The table below gives the mean nearest-neighbour distance and density of 6 crystals of space group Fmmm that contain arsenic. I calculated all values with PBEsol in VASP 6.6.1.

| crystal | mean nearest-neighbour distance (Å) | density (g/cm³) |
|---|---|---|
| YIn3As2Br6 | 2.72 | 4.96 |
| SrPd2As2 | 2.69 | 7.70 |
| Y3InAs2Br6 | 2.72 | 4.67 |
| BaPd2As2 | 2.72 | 8.06 |
| SrCa3As2H2 | 2.54 | 3.33 |
| Sr3CaAs2H2 | 2.63 | 3.85 |

Crystals with a larger mean nearest-neighbour distance mostly have a higher density as well. Compared with SrPd2As2, Y3InAs2Br6 has a larger mean nearest-neighbour distance, 2.72 Å against 2.69 Å. Its density, however, is lower: 4.67 g/cm³ for Y3InAs2Br6 and 7.70 g/cm³ for SrPd2As2.